### Calculated ionisation energy and minimum direct gap of films with (110) faces

For each of 11 films with (110) faces, the table records the ionisation energy and minimum direct gap as calculated with PBE0@PBE in GPAW 26.7.0. The geometries were taken from an earlier relaxation with PBE.

```
crystal       crystal structure             film  ionisation energy (eV)  minimum direct gap (eV)
SiGe(110)           zinc blende  9.9 Å, H-capped                    5.26                     2.44
NaH(110)              rock salt            3.4 Å                    5.39                     4.88
CaO(110)              rock salt            3.4 Å                    5.44                     4.43
AlB2P3(110)              Cmc2_1           10.3 Å                    5.90                     3.02
TlI(110)              rock salt           15.1 Å                    6.25                     3.79
GaInN2(110)               I-42d            5.1 Å                    6.44                     2.25
AlN(110)            zinc blende           15.6 Å                    7.01                     4.88
NaCl(110)             rock salt            6.0 Å                    7.52                     6.06
NbBO4(110)             I4_1/amd            8.9 Å                    9.49                     5.37
SiO2(110)                   I-4           12.5 Å                    9.92                     6.40
Cs2GeF6(110)              Fm-3m            6.5 Å                   10.21                     8.99
```

The minimum direct gap is largest for Cs2GeF6(110) and smallest for GaInN2(110), the two values being 8.99 eV and 2.25 eV. There is a general tendency for the ionisation energy to be higher in crystals with a larger minimum direct gap. One exception is NaH(110): its minimum direct gap of 4.88 eV is larger than the 2.25 eV of GaInN2(110), but its ionisation energy, 5.39 eV, is lower than that of GaInN2(110), 6.44 eV.